This table covers 8 silicon-doped crystals. For each crystal it gives the change in volume per atom, substitution energy and distance to the site's neighbours. The values come from calculations with PBEsol, run in SIESTA.

\begin{tabular}{lrrrrr}
\hline
crystal & crystal structure & defect & change in volume (\%) & substitution energy (eV) & mean distance to neighbours (Å) \\
\hline
ScInCu2O4 & P2/m & Si-doped, cell of 32 atoms & -4.1 & -1.673 & 1.8299 \\
Cu3PSe4 & Pmn2\_1 & Si-doped, cell of 32 atoms & 0.0 & -1.312 & 2.3173 \\
Li4La2InTl & R-3m & Si-doped, cell of 32 atoms & -2.0 & -0.060 & 2.9942 \\
Cu2ZnSnSe4 & I-42m & Si-doped, cell of 32 atoms & -2.3 & -0.023 & 2.3597 \\
MgIn2S4 & I4\_1/amd & Si-doped, cell of 28 atoms & -2.4 & 1.064 & 2.4163 \\
AlInSbP & Pmm2 & Si-doped, cell of 32 atoms & 0.4 & 1.349 & 2.5136 \\
AlGaAg2O4 & P-3m1 & Si-doped, cell of 32 atoms & 0.3 & 1.779 & 1.8488 \\
Li5NCl2 & R-3m & Si-doped, cell of 32 atoms & 9.1 & 4.187 & 2.4056 \\
\hline
\end{tabular}

The table shows a tendency. The change in volume per atom mostly grows with the substitution energy. Si-doped MgIn2S4 and Si-doped Cu3PSe4 form an exception. Si-doped MgIn2S4 has the higher substitution energy of the two, with 1.064 eV against -1.312 eV. Its change in volume per atom, however, is smaller, with -2.4 % against 0.0 %. The mean substitution energy is -1.003 eV for the 3 crystals that contain copper. It is 1.664 eV for all other crystals. These defects are uncharged. Their energies refer to atoms exchanged with the pure elements.